# Calculated distance to the site's neighbours and change in volume per atom of point defects in crystals that contain nitrogen

This data set lists the distance to the site's neighbours and change in volume per atom of 10 point defects in crystals that contain nitrogen. All values were calculated with PBEsol in VASP.

```
crystal  crystal structure                                                               defect  mean distance to neighbours (Å)  change in volume (%)
Zr4HfN5               R-3m                                            O-doped, cell of 30 atoms                           2.3475                 0.089
ScInN2                R-3m                                                              6.25% C                           2.3221                 0.606
LiZnN         half-Heusler                                           Cd-doped, cell of 48 atoms                           2.2864                 4.234
TaNb2N3                R32    C-doped, −1% biaxial strain in the (0001) plane, cell of 24 atoms                           2.2049                −0.024
TaMo3N4              P-6m2                                           Ti-doped, cell of 32 atoms                           2.1562                −0.821
Sn3N4               P6_3/m                                                              12.5% C                           2.1057                 2.330
Ga3InN4                R3m                                                              6.25% C                           2.0612                 0.395
Ge3N4               P6_3/m                                                             8.33% Al                           1.8506                 0.352
MgSiN2                 R3m                                                                25% C                           1.7617                 2.256
ZnSiN2                P3m1  C-doped, +3.6% biaxial strain in the (0001) plane, cell of 36 atoms                           1.7513                 0.451
```

The change in volume per atom of a crystal here gives little indication of its distance to the site's neighbours.